Zinc-doped crystals and their change in volume per atom, distance to the site's neighbours and density of states near the Fermi level

This table collects change in volume per atom, distance to the site's neighbours and density of states near the Fermi level for 8 zinc-doped crystals, each calculated with HSEsol in the unnamed code.

| crystal | crystal structure | defect | change in volume (%) | mean distance to neighbours (Å) | DOS within 0.4 eV of the Fermi level (states/eV per atom) |
|---|---|---|---|---|---|
| InNi | CsCl type | Zn-doped, cell of 32 atoms | −1.314 | 2.605 | 0.307 |
| Pt2Ge | P31m | Zn-doped, cell of 54 atoms | −0.041 | 2.571 | 0.205 |
| Cu2GeS3 | Imm2 | Zn-doped, cell of 30 atoms | 1.444 | 2.328 | 0.089 |
| ZrAl2Ga | I4/mmm | Zn-doped, cell of 36 atoms | 0.057 | 2.902 | 0.269 |
| Al3Rh2Ru | P4/mmm | Zn-doped, cell of 24 atoms | 0.031 | 2.570 | 0.213 |
| FeCo2Si | Heusler | Zn-doped, cell of 32 atoms | 1.323 | 2.472 | 0.129 |
| TiAl3 | Cu3Au type | Zn-doped, cell of 32 atoms | −0.381 | 2.772 | 0.416 |
| Pt2Si | I4/mmm | Zn-doped, cell of 24 atoms | 0.389 | 2.682 | 0.236 |

Crystals with a larger distance to the site's neighbours mostly have a higher density of states near the Fermi level as well. The trend does not hold for Zn-doped Pt2Ge and Zn-doped Al3Rh2Ru. Although the distance to the site's neighbours of Zn-doped Pt2Ge is larger (2.571 Å versus 2.570 Å), its density of states near the Fermi level is lower (0.205 states/eV per atom versus 0.213 states/eV per atom). At the top of the range in density of states near the Fermi level stands Zn-doped TiAl3 with 0.416 states/eV per atom. At the bottom stands Zn-doped Cu2GeS3 with 0.089 states/eV per atom. Split by whether they contain aluminium, the crystals differ in mean density of states near the Fermi level: 0.299 states/eV per atom for those 3, 0.193 states/eV per atom for the others.